### Films with (111) faces that contain iron: mean nearest-neighbour distance and surface energy

For 10 films with (111) faces that contain iron, mean nearest-neighbour distance and surface energy were calculated with PET-OMat-S using UPET and are tabulated below.

| crystal | crystal structure | film | mean nearest-neighbour distance (Å) | surface energy (J/m²) |
|---|---|---|---|---|
| FePd3(111) | Cu3Au type | 6.6 Å | 2.684 | 1.5 |
| FePt3(111) | Cu3Au type | 4.5 Å | 2.639 | 1.6 |
| Fe3Pt(111) | Cu3Au type | 4.3 Å | 2.543 | 1.9 |
| GaFe3(111) | Cu3Au type | 8.3 Å | 2.526 | 1.8 |
| Fe3Pd(111) | Cu3Au type | 4.3 Å | 2.506 | 1.9 |
| Fe3Ge(111) | Cu3Au type | 4.2 Å | 2.472 | 1.6 |
| FeNi3(111) | Cu3Au type | 8.1 Å | 2.455 | 2.1 |
| Fe3Ni(111) | Cu3Au type | 10.0 Å | 2.449 | 2.3 |
| FeCo3(111) | Cu3Au type | 4.0 Å | 2.423 | 2.1 |
| Fe(111) | bcc | 11.3 Å | 2.404 | 2.8 |

On the whole, the mean nearest-neighbour distance is smaller where the surface energy is higher. Compared with Fe3Ge(111), Fe3Pt(111) has the higher surface energy (1.9 J/m² against 1.6 J/m²), yet its mean nearest-neighbour distance of 2.543 Å is larger than the 2.472 Å of Fe3Ge(111). The highest surface energy belongs to Fe(111), at 2.8 J/m². The lowest surface energy belongs to FePd3(111), at 1.5 J/m².